Crystals of space group P4/mmm that contain oxygen compared by minimum optical phonon frequency, maximum zone-centre phonon frequency without LO shift and formation energy

For 14 crystals of space group P4/mmm that contain oxygen we calculated minimum optical phonon frequency, maximum zone-centre phonon frequency without LO shift and formation energy with MACE-MPA-0, using MACE, and collected the results in the table.

| crystal | min. optical phonon at Γ (cm⁻¹) | max. phonon at Γ, no LO shift (cm⁻¹) | formation energy (eV/atom) |
|---|---|---|---|
| Ba4HfNb2SnO12 | 72 | 677 | -2.91 |
| Rb6IClO2 | 30 | 282 | -1.35 |
| Sr3Zr2SnO9 | -60 | 768 | -3.01 |
| KGdSn2O6 | -98 | 726 | -2.19 |
| Ba2Ca2MgPd3O8 | -100 | 761 | -1.80 |
| LaLuAl2O6 | -108 | 803 | -3.37 |
| BaSnSeO2 | -111 | 321 | -1.55 |
| Ca2TiNbO6 | -115 | 611 | -3.02 |
| Ca2TaInO6 | -155 | 801 | -2.65 |
| Ca3ZrTi2O9 | -209 | 839 | -3.20 |
| YScAl2O6 | -252 | 841 | -3.17 |
| Ca2LaNbO6 | -272 | 733 | -2.69 |
| KScNb2O6 | -273 | 707 | -2.54 |
| SrSc2TiO6 | -328 | 789 | -2.69 |

The highest formation energy in the table belongs to Rb6IClO2, at -1.35 eV/atom. At the other end is LaLuAl2O6, with -3.37 eV/atom. Crystals with a higher formation energy mostly have a lower maximum zone-centre phonon frequency without LO shift. Ba2Ca2MgPd3O8 and Ca2TiNbO6 go against this. The formation energy is -1.80 eV/atom for Ba2Ca2MgPd3O8 and -3.02 eV/atom for Ca2TiNbO6, while the maximum zone-centre phonon frequency without LO shift is 761 cm⁻¹ for Ba2Ca2MgPd3O8 and 611 cm⁻¹ for Ca2TiNbO6, so Ba2Ca2MgPd3O8 has the higher maximum zone-centre phonon frequency without LO shift despite its higher formation energy. Of the crystals in the table, 3 contain barium. Their mean formation energy is -2.09 eV/atom, and that of the others is -2.72 eV/atom. In the table above, a negative phonon frequency stands for an imaginary one, which means the structure is not stable in this form.